This file holds minimum direct gaps for 17 crystals that contain selenium. The values come from PBEsol+D3(BJ) calculations run in GPAW. Before these calculations, all structures had been relaxed with PBE. Note on mean atomic mass: it is derived from the formula alone.

| crystal | mean atomic mass (u) | minimum direct gap (eV) |
|---|---|---|
| Cd3Pb3Te4Se2 (P3m1) | 135.60 | 0.5 |
| Bi2Se3 (Pnma) | 130.97 | 0.9 |
| BiSbSe3 (Pnma) | 113.53 | 0.9 |
| Mg2Hg2TeSe3 (Cm) | 101.79 | 0.3 |
| SnSe2 (Fd-3m) | 92.22 | 0.5 |
| Zn8Te3Se3S2 (Pm) | 75.43 | 0.4 |
| ZnCdSeS (P3m1) | 72.21 | 1.0 |
| ZnSe (zinc blende) | 72.18 | 1.1 |
| ZnSe (P6_3mc) | 72.18 | 1.1 |
| LiInSe2 (Pna2_1) | 69.93 | 1.5 |
| Mg5Te3Se2 (C2/m) | 66.23 | 0.9 |
| MgCdSeS (P3m1) | 61.94 | 1.2 |
| Cu4SeS (Amm2) | 60.87 | 0.4 |
| Zn5CdSe2S4 (P3m1) | 60.46 | 1.2 |
| ZnBeSe2 (I-42d) | 58.08 | 2.3 |
| MgZnSeS (P3m1) | 50.18 | 1.7 |
| Na4SeS (Amm2) | 33.83 | 1.3 |

The minimum direct gap is largest for ZnBeSe2 and smallest for Mg2Hg2TeSe3. The values are 2.3 eV and 0.3 eV. Crystals with a higher mean atomic mass mostly have a smaller minimum direct gap. There are exceptions. The trend does not hold for ZnCdSeS and Cu4SeS. Mean atomic mass: 72.21 u for ZnCdSeS, 60.87 u for Cu4SeS. Minimum direct gap: 1.0 eV for ZnCdSeS, 0.4 eV for Cu4SeS. So ZnCdSeS has the higher mean atomic mass, but its minimum direct gap is larger. Likewise, Bi2Se3 has a higher mean atomic mass than Zn8Te3Se3S2, 130.97 u against 75.43 u, but a larger minimum direct gap, 0.9 eV against 0.4 eV. For the 4 crystals that contain tellurium, the minimum direct gap averages 0.5 eV. For the remaining crystals it averages 1.2 eV.